Films that contain selenium: band gap, electron affinity and ionisation energy

The table below gives band gap, electron affinity and ionisation energy for 10 films that contain selenium, calculated with r2SCAN+rVV10 using VASP 6.6.1. The structures used here are not relaxed with the same method. They were relaxed earlier with r2SCAN.

| crystal | crystal structure | film | band gap (eV) | electron affinity (eV) | ionisation energy (eV) |
|---|---|---|---|---|---|
| GeSb2Te2Se2(10-11) | R-3m | 10.6 Å | 0.2 | 4.43 | 4.6 |
| PbSe(110) | rock salt | 8.8 Å | 1.4 | 3.45 | 4.8 |
| Sn4PbSe5(100) | I4/mmm | 4.2 Å | 1.4 | 3.54 | 4.9 |
| SnPb2Se3(100) | I4/mmm | 4.3 Å | 1.6 | 3.36 | 4.9 |
| CdSe(110) | zinc blende | 8.6 Å | 1.7 | 4.27 | 6.0 |
| Bi2SeO2(101) | I4/mmm | 11.1 Å | 1.8 | 3.05 | 4.8 |
| Ca3SeS2(11-20) | P-6m2 | 6.0 Å | 2.1 | 2.41 | 4.6 |
| Cd2TeSe(100) | Pmn2_1 | 4.5 Å | 2.3 | 3.52 | 5.8 |
| ThSeO(100) | P4/nmm | 6.0 Å | 2.4 | 2.59 | 4.9 |
| Mg2SeS(110) | P4/mmm | 13.3 Å | 2.9 | 2.80 | 5.7 |

Of the crystals listed, GeSb2Te2Se2(10-11) has the largest electron affinity (4.43 eV) and Ca3SeS2(11-20) the smallest (2.41 eV). Across the table, a larger electron affinity tends to go with a smaller band gap. CdSe(110) and PbSe(110) go against this tendency. CdSe(110) has the larger electron affinity of the two (4.27 eV against 3.45 eV), yet its band gap (1.7 eV) is larger than that of PbSe(110) (1.4 eV).